Crystals of space group Pm: densities of states near the Fermi level

Below are LDA values of densities of states near the Fermi level for 6 crystals of space group Pm, obtained with FLEUR MaX-R8.1. The underlying crystal structures were obtained by relaxation with PBEsol. Unlike the other columns, the mean atomic mass is fixed by the formula alone.

| crystal | DOS within 0.2 eV of the Fermi level (states/eV per atom) | mean atomic mass (u) |
|---|---|---|
| MnCoNi2B4 | 0.5 | 34 |
| FeCoNi2B4 | 0.4 | 34 |
| TiNi3Si3Ge | 0.5 | 48 |
| Ni4SiGe3 | 0.3 | 60 |
| NiPdSiGe | 0.3 | 66 |
| Pt4Si3Ge | 0.2 | 117 |

Density of states near the Fermi level and mean atomic mass tend to move in opposite directions across the table. One departure: TiNi3Si3Ge exceeds FeCoNi2B4 in density of states near the Fermi level (0.5 states/eV per atom against 0.4 states/eV per atom), while its mean atomic mass of 48 u is higher than the 34 u of FeCoNi2B4. Whether every one of these crystals can be made is not shown by these calculations. Some exist only on paper.